# Calculated distance to the site's neighbours and density of states near the Fermi level of point defects in crystals that contain selenium

This data set lists the distance to the site's neighbours and density of states near the Fermi level of 13 point defects in crystals that contain selenium. All values were calculated with r2SCAN in the unnamed plane-wave code.

```
crystal     crystal structure                             defect  mean distance to neighbours (Å)  DOS within 0.4 eV of the Fermi level (states/eV per atom)
Ti5Se4                   I4/m         Br-doped, cell of 27 atoms                            2.677                                                        0.7
La2SeS                 P4/mmm         Te-doped, cell of 32 atoms                            3.185                                                        0.6
In2Ni3Se2                R-3m         Te-doped, cell of 28 atoms                            2.422                                                        0.5
Nb3Se4                 P6_3/m          P-doped, cell of 42 atoms                            2.616                                                        0.4
Cu3SbSe4               Pmn2_1         Bi-doped, cell of 32 atoms                            2.737                                                        0.4
TaMo3Se8                    –   V-doped, sheet, cell of 36 atoms                            2.484                                                        0.4
Ti2TaSe6                    –                     5.56% P, sheet                            2.389                                                        0.4
Cu3AsSe4                I-42m         Ag-doped, cell of 32 atoms                            2.577                                                        0.3
Nb4VSe8              P6_3/mmc          P-doped, cell of 26 atoms                            2.430                                                        0.3
HfTaSe4                     –                    6.25% Cl, sheet                            2.662                                                        0.3
HgPt2Se3                P-3m1                           12.5% Au                            2.639                                                        0.2
HfPtTe2Se2                  –  Zr-doped, sheet, cell of 36 atoms                            2.955                                                        0.2
TaSn2Se3S3                  –  As-doped, sheet, cell of 27 atoms                            2.616                                                        0.2
```

Across these entries, distance to the site's neighbours does not follow density of states near the Fermi level in any obvious way. At 3.185 Å, the distance to the site's neighbours of Te-doped La2SeS is the largest in the table, whereas that of Ti2TaSe6 with 5.56% P, at 2.389 Å, is the smallest.